Crystals of the NiAs type, calculated density of states near the Fermi level, lattice parameter c and mean nearest-neighbour distance

The table lists density of states near the Fermi level, lattice parameter c and mean nearest-neighbour distance for 13 crystals of the NiAs type, calculated with MS2 in VASP 6.6.1.

| crystal | DOS within 0.2 eV of the Fermi level (states/eV per atom) | c (Å) | mean nearest-neighbour distance (Å) |
|---|---|---|---|
| VN | 0.432 | 5.2943 | 2.06 |
| BiSb | 0.454 | 7.7403 | 3.16 |
| NbS | 0.672 | 6.6976 | 2.53 |
| TiAs | 0.746 | 6.0663 | 2.59 |
| PdBi | 0.465 | 5.6525 | 2.83 |
| ZrN | 0.268 | 5.4708 | 2.29 |
| NbC | 0.479 | 5.3599 | 2.25 |
| NiAs | 0.460 | 4.9644 | 2.41 |
| NbP | 0.646 | 6.3956 | 2.54 |
| SiGe | 0.358 | 5.8045 | 2.60 |
| InP | 0.309 | 6.4993 | 2.75 |
| NbN | 0.191 | 5.6040 | 2.22 |
| BP | 0.240 | 5.0146 | 2.16 |

The largest lattice parameter c belongs to BiSb (7.7403 Å), the smallest to NiAs (4.9644 Å). Where the mean nearest-neighbour distance is larger, the lattice parameter c is usually larger too. Compare PdBi and NbS: the mean nearest-neighbour distance is larger for PdBi (2.83 Å, against 2.53 Å), but the lattice parameter c is smaller (5.6525 Å, against 6.6976 Å). A further exception: NiAs has a larger mean nearest-neighbour distance than NbN, 2.41 Å against 2.22 Å, but its lattice parameter c is smaller, 4.9644 Å against 5.6040 Å.